The table below lists the Debye temperature and formation energy of 8 crystals that contain barium, all calculated with PBEsol in VASP 6.6.1.

| crystal | structure | elastic Debye temperature (K) | formation energy (eV/atom) |
|---|---|---|---|
| Ba2SbPO6 | Fm-3m | 480.00 | −2.2317 |
| BaPbO2 | R-3m | 178.85 | −1.4838 |
| Ba3Sr | Fm-3m | 111.47 | 0.0040 |
| BaSnO3 | cubic perovskite | 500.61 | −2.3114 |
| Ba3PbS4 | Pm-3m | 239.97 | −1.6928 |
| BaPbF6 | R-3m | 241.56 | −2.7076 |
| BaSc2TiO6 | Imm2 | 506.95 | −3.2785 |
| Ba5Se4S | Immm | 220.02 | −2.0838 |

Sort the crystals by Debye temperature, and their formation energies mostly run the other way. The trend does not hold for Ba2SbPO6 and BaPbF6. The Debye temperature of Ba2SbPO6 (480.00 K) exceeds that of BaPbF6 (241.56 K), while the formation energy of Ba2SbPO6 (−2.2317 eV/atom) is higher than the −2.7076 eV/atom of BaPbF6.